# Calculated effective hole mass and minimum direct gap of crystals that contain nitrogen

For this entry we calculated the effective hole mass and minimum direct gap of 6 crystals that contain nitrogen, using PBE as implemented in VASP 6.6.1. The atomic positions and cell shapes used here were obtained earlier with r2SCAN. The mean atomic mass column is taken from the formula, not from any of the runs.

```
crystal        structure  hole mass (mₑ)  minimum direct gap (eV)  mean atomic mass (u)
ZnSiN2              R-3m           0.676                     2.85                    30
YScInN3             I4mm           0.379                     0.68                    48
AlIn3N4               Pc           0.261                     0.47                    53
Y2Sc2Ga2InN7        Imm2           0.441                     1.18                    44
Lu2Sc2Ga2InN7       Imm2           0.422                     1.08                    57
Al2BN3              P3m1           0.826                     4.54                    18
```

Every crystal holds the same rank in minimum direct gap as it does in effective hole mass.

Calculations of this kind do not tell us whether all of these crystals can be made, and some of them exist only on paper.